### The maximum gap near the Fermi level and substitution energy of phosphorus-doped crystals that contain germanium from calculation

We calculated the maximum gap near the Fermi level and substitution energy of 11 phosphorus-doped crystals that contain germanium with PBEsol in VASP 6.6.1. The table collects the results.

```
crystal,crystal structure,defect,max. gap near the Fermi level (eV),substitution energy (eV)
SiGeO4,P2_1,"P-doped, cell of 24 atoms",1.49,5.3
Ti2Pt2SiGe,R3m,"P-doped, cell of 24 atoms",0.90,0.9
MgGeAs2,I-42d,"P-doped, cell of 32 atoms",0.55,1.2
Si9Ge,I-4,"P-doped, cell of 30 atoms",0.46,0.1
Si5Ge3,Pm,"P-doped, cell of 32 atoms",0.41,0.3
Ca4SiGe,P4/mmm,"P-doped, cell of 24 atoms",0.39,-1.0
Si5Ge,Pmma,"P-doped, cell of 48 atoms",0.35,0.2
Si7Ge,R3m,"P-doped, cell of 32 atoms",0.33,0.1
SiGe,Pmma,"P-doped, cell of 32 atoms",0.28,0.4
ZnGeO3,Pnma,"P-doped, cell of 40 atoms",0.25,6.2
Si2Ge,P-3m1,"P-doped, +1% biaxial strain in the (0001) plane, cell of 24 atoms",0.21,0.3
```

No clear relation between maximum gap near the Fermi level and substitution energy appears in these data. The defects considered are neutral, and the pure elements serve as the reservoirs for exchanged atoms.